# Computed substitution energy, change in volume per atom and gap between filled and empty levels for a set of lutetium-doped crystals that contain oxygen

Listed below are 8 lutetium-doped crystals that contain oxygen with their substitution energy, change in volume per atom and gap between filled and empty levels, as obtained from PBEsol calculations in the unnamed code.

\begin{tabular}{lrrrrr}
\hline
crystal & crystal structure & defect & substitution energy (eV) & change in volume (\%) & gap between filled and empty levels (eV) \\
\hline
ZrSO & P4/nmm & Lu-doped, cell of 24 atoms & 0.6 & 1.152 & 0.000 \\
Sr3V2O8 & R-3m & Lu-doped, cell of 26 atoms & 1.1 & -2.570 & 0.000 \\
PbTiO3 & P4mm & Lu-doped, cell of 40 atoms & 1.5 & 4.156 & 0.000 \\
BaTiO3 & Amm2 & Lu-doped, cell of 40 atoms & 0.3 & -1.966 & 0.000 \\
ScSbO4 & I-4 & Lu-doped, cell of 48 atoms & 0.1 & 1.251 & 3.605 \\
La2O3 & Ia-3 & Lu-doped, cell of 40 atoms & 0.0 & -1.572 & 3.222 \\
Y2O3 & C2/m & Lu-doped, cell of 30 atoms & 0.2 & -0.515 & 3.989 \\
SrSc2O4 & Cmcm & Lu-doped, cell of 42 atoms & 0.2 & 1.039 & 2.696 \\
\hline
\end{tabular}

The substitution energy and the gap between filled and empty levels largely run in opposite directions: the larger the gap between filled and empty levels, the lower the substitution energy in most cases. One deviation is found for Lu-doped Y2O3 and Lu-doped La2O3. The gap between filled and empty levels is 3.989 eV for Lu-doped Y2O3 and 3.222 eV for Lu-doped La2O3, while the substitution energy is 0.2 eV and 0.0 eV, so the substitution energy of Lu-doped Y2O3 is higher despite its larger gap between filled and empty levels. Defects are modelled as neutral. The atoms added or removed are exchanged with the pure elements in the energies given.